Below are the ionisation energy and electron affinity of 10 films with (010) faces, each obtained from an LDA calculation in SIESTA. The crystal structures were relaxed beforehand with PBEsol.

| crystal | crystal structure | film | ionisation energy (eV) | electron affinity (eV) |
|---|---|---|---|---|
| Si5Sn(010) | Imm2 | 5.9 Å, H-capped | 4.5 | 3.40 |
| AlBN2(010) | Pmn2_1 | 20.2 Å | 4.8 | 4.72 |
| Sb4Te5Se(010) | Cm | 4.2 Å | 4.9 | 3.70 |
| Nb2AsP(010) | Imm2 | 3.4 Å | 5.0 | 4.99 |
| Cu2SnS3(010) | Cc | 11.4 Å | 5.1 | 4.91 |
| MgZn3O4(010) | Cm | 4.9 Å | 6.1 | 4.04 |
| Mg4TeSe3(010) | Cm | 8.6 Å | 6.3 | 3.64 |
| HfSiO4(010) | Cmmm | 9.8 Å | 7.1 | 6.17 |
| CaF2(010) | Pnma | 8.9 Å | 7.8 | 0.76 |
| SiGeO4(010) | P2_1/c | 4.3 Å | 8.8 | 5.80 |

Of all entries, SiGeO4(010) shows the highest ionisation energy (8.8 eV) and Si5Sn(010) the lowest ionisation energy (4.5 eV). The electron affinity and the ionisation energy show no consistent connection here. Averaged over the 3 crystals that contain oxygen, the ionisation energy is 7.3 eV. Averaged over the others, it is 5.5 eV.